**Overview of mean nearest-neighbour distance, maximum atomic spin moment and density for crystals of space group Cmmm**

For 13 crystals of space group Cmmm we calculated the mean nearest-neighbour distance, maximum atomic spin moment and density with PBEsol in VASP, and the results are in the table below.

| crystal | mean nearest-neighbour distance (Å) | max. spin moment of an atom (μB) | density (g/cm³) |
|---|---|---|---|
| Fe7Co | 2.4102 | 2.393 | 8.60 |
| TaMnSe2O2 | 2.1847 | 3.543 | 7.28 |
| FeNi2 | 2.4594 | 2.667 | 9.00 |
| ZrV3N4 | 2.0697 | 0.422 | 6.67 |
| Fe3Co2Ni | 2.4196 | 2.656 | 8.71 |
| VAsF | 2.1557 | 2.131 | 5.31 |
| Al3FeNi4 | 2.4494 | 2.561 | 6.69 |
| Fe2CoRh | 2.4670 | 2.894 | 9.49 |
| NaMnF4 | 1.9545 | 3.656 | 3.32 |
| TaFeSe2O2 | 2.1589 | 2.783 | 7.54 |
| FeMo | 2.5747 | 2.036 | 9.58 |
| CdCoF4 | 2.0509 | 2.674 | 5.15 |
| Mn2FePd3 | 2.6427 | 3.673 | 9.66 |

On the whole, the mean nearest-neighbour distance and the density go up together: a larger mean nearest-neighbour distance tends to come with a higher density. Al3FeNi4 and Fe7Co do not follow this. The mean nearest-neighbour distance of Al3FeNi4 is larger (2.4494 Å versus 2.4102 Å), but its density of 6.69 g/cm³ is lower than the 8.60 g/cm³ of Fe7Co. Averaged over the 3 crystals that contain fluorine, the density is 4.59 g/cm³. For the rest it is 8.32 g/cm³.